### Calculated electron affinity, minimum direct gap and mean nearest-neighbour distance for a set of films with (11-20) faces

Below are 12 films with (11-20) faces with their electron affinity, minimum direct gap and mean nearest-neighbour distance. The values were calculated with PBE, using the unnamed plane-wave code.

| crystal | crystal structure | film | electron affinity (eV) | minimum direct gap (eV) | mean nearest-neighbour distance (Å) |
|---|---|---|---|---|---|
| Ga2O3(11-20) | R-3 | 10.2 Å | 5.62 | 2.08 | 1.855 |
| Hg5Te2S3(11-20) | R3m | 6.6 Å | 4.48 | 1.01 | 2.590 |
| Al4BiSbAs2(11-20) | R3m | 10.7 Å | 4.31 | 0.74 | 2.533 |
| Ga4SbAsP2(11-20) | R3m | 10.2 Å | 4.14 | 0.82 | 2.421 |
| MgZn3O4(11-20) | P3m1 | 4.9 Å | 3.93 | 1.88 | 1.916 |
| CdTe(11-20) | wurtzite | 9.3 Å | 3.85 | 1.58 | 2.808 |
| SnPbSeS(11-20) | R3m | 10.7 Å | 3.80 | 0.84 | 2.697 |
| MgZn2Te3(11-20) | P3m1 | 6.7 Å | 3.49 | 1.96 | 2.654 |
| LiCuS(11-20) | P6_3/mmc | 9.7 Å | 3.42 | 2.31 | 2.305 |
| Zn3Cd2Te2S3(11-20) | R3m | 4.2 Å | 3.40 | 2.34 | 2.412 |
| Be3CdTe2S2(11-20) | R3m | 3.9 Å | 3.29 | 2.64 | 2.200 |
| CaIF(11-20) | P6_3/mmc | 11.0 Å | 2.14 | 3.70 | 2.474 |

Crystals with a larger electron affinity mostly have a smaller minimum direct gap, though not without exceptions. An exception is Ga2O3(11-20): its electron affinity is larger than that of SnPbSeS(11-20) (5.62 eV against 3.80 eV), yet its minimum direct gap is larger (2.08 eV against 0.84 eV).